**Films with (110) faces that contain copper compared by surface energy and work function**

The table below lists the surface energy and work function of 13 films with (110) faces that contain copper, calculated with r2SCAN in VASP.

```json
[
  {"crystal": "NiCu2(110)", "crystal structure": "fluorite", "film": "11.3 Å", "surface energy (J/m²)": 1.44, "work function (eV)": 4.750},
  {"crystal": "Al4Ni5Cu(110)", "crystal structure": "P4/mmm", "film": "8.1 Å", "surface energy (J/m²)": 1.80, "work function (eV)": 4.812},
  {"crystal": "AlCuRu(110)", "crystal structure": "half-Heusler", "film": "7.9 Å", "surface energy (J/m²)": 1.61, "work function (eV)": 4.434},
  {"crystal": "Al4Cu(110)", "crystal structure": "I4/mmm", "film": "6.0 Å", "surface energy (J/m²)": 1.21, "work function (eV)": 4.553},
  {"crystal": "MgCuSb(110)", "crystal structure": "half-Heusler", "film": "6.5 Å", "surface energy (J/m²)": 0.87, "work function (eV)": 4.250},
  {"crystal": "Ti2CuRu(110)", "crystal structure": "P4/mmm", "film": "4.3 Å", "surface energy (J/m²)": 2.02, "work function (eV)": 4.228},
  {"crystal": "Al2CuIr(110)", "crystal structure": "Cmme", "film": "6.4 Å", "surface energy (J/m²)": 1.78, "work function (eV)": 4.833},
  {"crystal": "Zr2Cu(110)", "crystal structure": "I4/mmm", "film": "9.0 Å", "surface energy (J/m²)": 1.86, "work function (eV)": 3.823},
  {"crystal": "Al3CuRu(110)", "crystal structure": "I4mm", "film": "6.6 Å", "surface energy (J/m²)": 1.39, "work function (eV)": 4.596},
  {"crystal": "AlNiCu(110)", "crystal structure": "I4mm", "film": "6.2 Å", "surface energy (J/m²)": 1.61, "work function (eV)": 4.832},
  {"crystal": "NiCu2Ag(110)", "crystal structure": "P4mm", "film": "7.6 Å", "surface energy (J/m²)": 1.55, "work function (eV)": 4.589},
  {"crystal": "TiAlCoCu(110)", "crystal structure": "Pmm2", "film": "8.7 Å", "surface energy (J/m²)": 1.63, "work function (eV)": 4.452},
  {"crystal": "TiCu2AgW(110)", "crystal structure": "I4mm", "film": "3.8 Å", "surface energy (J/m²)": 1.77, "work function (eV)": 4.121}
]
```

Setting the work function beside the surface energy, we see no recognizable trend in the values of this table. Among the crystals, 4 contain nickel. Their work function averages 4.746 eV, and that of the others averages 4.366 eV. With 4.250 eV and 4.228 eV, MgCuSb(110) and Ti2CuRu(110) hardly differ in work function, and yet the surface energy of MgCuSb(110), 0.87 J/m², is clearly distinct from that of Ti2CuRu(110), 2.02 J/m².